In the unnamed code, we ran PBEsol calculations on 9 crystals of space group P-62m. The table holds the resulting maximum zone-centre phonon frequency without LO shift and volume per atom.

| crystal | max. phonon at Γ, no LO shift (cm⁻¹) | volume per atom (Å³) |
|---|---|---|
| RuWSi | 450 | 13.8 |
| AlFe6Ge2 | 393 | 11.8 |
| ThInIr | 177 | 22.1 |
| K5AgSe3 | 173 | 35.6 |
| TaMo2N3 | 603 | 10.2 |
| Al2Pd | 362 | 15.0 |
| ZrTiSi | 431 | 17.2 |
| ThZnIr | 184 | 19.9 |
| AlAu5 | 196 | 16.6 |

As a tendency, a crystal with a higher maximum zone-centre phonon frequency without LO shift has a smaller volume per atom. Not every pair fits. Take ZrTiSi (maximum zone-centre phonon frequency without LO shift 431 cm⁻¹, volume per atom 17.2 Å³) and Al2Pd (maximum zone-centre phonon frequency without LO shift 362 cm⁻¹, volume per atom 15.0 Å³): ZrTiSi has the higher maximum zone-centre phonon frequency without LO shift, yet its volume per atom is larger. The volume per atom ranges from 10.2 Å³ for TaMo2N3 to 35.6 Å³ for K5AgSe3.